## Single layers: calculated electron affinity and energy above the bulk

In the table, calculated values of the electron affinity and energy above the bulk are given for 10 single layers. The calculations were performed with CP2K 2026.2 at the rev-vdW-DF2 level.

| crystal | electron affinity (eV) | energy above the bulk (J/m²) |
|---|---|---|
| Bi2TeSe2 | 5.2 | 0.402 |
| AlCuSb4Te8 | 3.5 | 0.389 |
| GeSn2Se6 | 5.7 | 0.328 |
| GeBi2Te4 | 4.3 | 0.409 |
| HfTiN2Cl2 | 5.4 | 0.236 |
| V2O5 | 7.5 | 0.337 |
| SnSb2Te4 | 4.3 | 0.384 |
| BAs | 4.1 | 0.331 |
| NbS2Cl2 | 4.2 | 0.270 |
| BiSbSe3 | 5.1 | 0.370 |

Among the crystals listed, the energy above the bulk is highest for GeBi2Te4, at 0.409 J/m², and lowest for HfTiN2Cl2, at 0.236 J/m². Within this table, the energy above the bulk shows no recognisable trend with the electron affinity. The mean energy above the bulk is 0.396 J/m² for the 4 crystals that contain tellurium and 0.312 J/m² for those that do not.